**Electron affinity, ionisation energy and minimum direct gap in a set of films that contain aluminium**

The table lists 7 films that contain aluminium with their electron affinity, ionisation energy and minimum direct gap, calculated with PBEsol in CP2K. All structures were taken after a relaxation with r2SCAN.

| crystal | crystal structure | film | electron affinity (eV) | ionisation energy (eV) | minimum direct gap (eV) |
|---|---|---|---|---|---|
| NbAlO4(001) | C2/m | 18.5 Å | 3.75 | 6.925 | 3.252 |
| LaAlO3(11-20) | R-3c | 5.4 Å | 2.06 | 5.747 | 3.797 |
| Al2In3As3P2(010) | Cm | 4.1 Å | 3.62 | 5.433 | 1.971 |
| AlGa4Sb2As3(11-20) | R3m | 4.1 Å | 3.65 | 5.034 | 1.569 |
| Al4GaSb2As3(11-20) | R3m | 8.3 Å | 4.18 | 5.011 | 1.202 |
| AlInCu2O4(10-10) | P-3m1 | 10.6 Å | 4.68 | 4.926 | 0.660 |
| Al2B3As5(100) | C2 | 12.4 Å | 3.62 | 4.460 | 0.885 |

- Of all entries, LaAlO3(11-20) has the largest minimum direct gap (3.797 eV) and AlInCu2O4(10-10) has the smallest (0.660 eV).
- Crystals with a higher ionisation energy mostly have a larger minimum direct gap as well.
- For NbAlO4(001) and LaAlO3(11-20), the ionisation energy is 6.925 eV and 5.747 eV, and the minimum direct gap is 3.252 eV and 3.797 eV. Here the crystal with the higher ionisation energy has the smaller minimum direct gap, against the tendency.
- The 3 crystals that contain oxygen have a mean minimum direct gap of 2.570 eV, the others one of 1.407 eV.